Below are the elastic constant C13 and elastic constant C11 of 9 crystals of four elements, obtained from PBEsol calculations in Quantum ESPRESSO.

| crystal | structure | C13 (GPa) | C11 (GPa) |
|---|---|---|---|
| B4AsPN2 | P-42m | 113.2 | 414.2 |
| ZrHfTi2N4 | P4mm | 111.5 | 501.9 |
| CaTaNO2 | P4mm | 110.0 | 325.6 |
| HfGeN2O | I4mm | 97.2 | 169.6 |
| Li2NbBiO6 | R-3 | 92.5 | 226.6 |
| Al2BSb2As | I-4m2 | 50.6 | 130.4 |
| BaLiTeF | P4/nmm | 29.4 | 77.7 |
| CsRbBr2O6 | R3m | 10.4 | 39.6 |
| CsKHCl | P4mm | 6.9 | 24.8 |

Crystals with a higher elastic constant C11 tend to have a higher elastic constant C13 as well. The trend does not hold for ZrHfTi2N4 relative to B4AsPN2. The elastic constant C11 is higher for ZrHfTi2N4 (501.9 GPa) than for B4AsPN2 (414.2 GPa), while the elastic constant C13 is lower for ZrHfTi2N4 (111.5 GPa) than for B4AsPN2 (113.2 GPa). No crystal in the table exceeds B4AsPN2 in elastic constant C13, at 113.2 GPa, and none falls below CsKHCl, at 6.9 GPa.